VASP calculations at the PBE level gave the density and volume per atom of the 6 crystals of space group Pmmm that contain sulfur listed here.

| crystal | density (g/cm³) | volume per atom (Å³) |
|---|---|---|
| MgZn2TeS2 | 3.991 | 24.1 |
| ZnSeS | 4.285 | 22.8 |
| GaSbTe2S | 4.783 | 33.2 |
| In2SiS | 5.126 | 23.5 |
| MgCd2SO2 | 5.247 | 16.5 |
| Hf3SnS4 | 8.437 | 19.2 |

As a rule, a higher density goes with a smaller volume per atom in this table. GaSbTe2S runs against this: its density is higher than that of MgZn2TeS2 (4.783 g/cm³ against 3.991 g/cm³), but its volume per atom is larger (33.2 Å³ against 24.1 Å³). Since density is mean atomic mass over volume per atom, GaSbTe2S is denser than MgZn2TeS2 as long as its heavier atoms (95.75 u against 57.80 u) outweigh its larger volume per atom, which is the case here. The density ranges from 3.991 g/cm³ for MgZn2TeS2 to 8.437 g/cm³ for Hf3SnS4.